**The minimum direct gap, electron affinity and mean nearest-neighbour distance of films that contain magnesium**

The minimum direct gap, electron affinity and mean nearest-neighbour distance of 7 films that contain magnesium were computed with PBE. Quantum ESPRESSO was used for all runs, and the table shows the results.

```
crystal         crystal structure                    film  minimum direct gap (eV)  electron affinity (eV)  mean nearest-neighbour distance (Å)
MgGeN2(100)                Pna2_1                   8.3 Å                      1.3                    3.58                                1.864
MgSb2O6(100)             P4_2/mnm                   9.5 Å                      1.6                    6.58                                1.989
MgZn4CdO6(010)                 Cm                   5.0 Å                      1.8                    4.56                                1.930
MgSiN2(100)                Pna2_1                   8.0 Å                      2.2                    2.66                                1.773
MgTiO3(0001)                    –  9 Å, Ti at the surface                      2.3                    2.03                                1.863
MgZnSeS(11-20)               P3m1                   8.1 Å                      2.6                    3.59                                2.372
MgSiO3(100)                  C2/m                  20.8 Å                      3.3                    3.34                                1.786
```

Of all crystals in the table, MgSb2O6(100) has the largest electron affinity and MgTiO3(0001) the smallest. As a tendency, the electron affinity is larger in crystals whose mean nearest-neighbour distance is larger. Compare MgTiO3(0001) with MgSiN2(100). The mean nearest-neighbour distance is 1.863 Å for MgTiO3(0001) and 1.773 Å for MgSiN2(100). The electron affinity is 2.03 eV for MgTiO3(0001) and 2.66 eV for MgSiN2(100), so it is smaller for the crystal with the larger mean nearest-neighbour distance.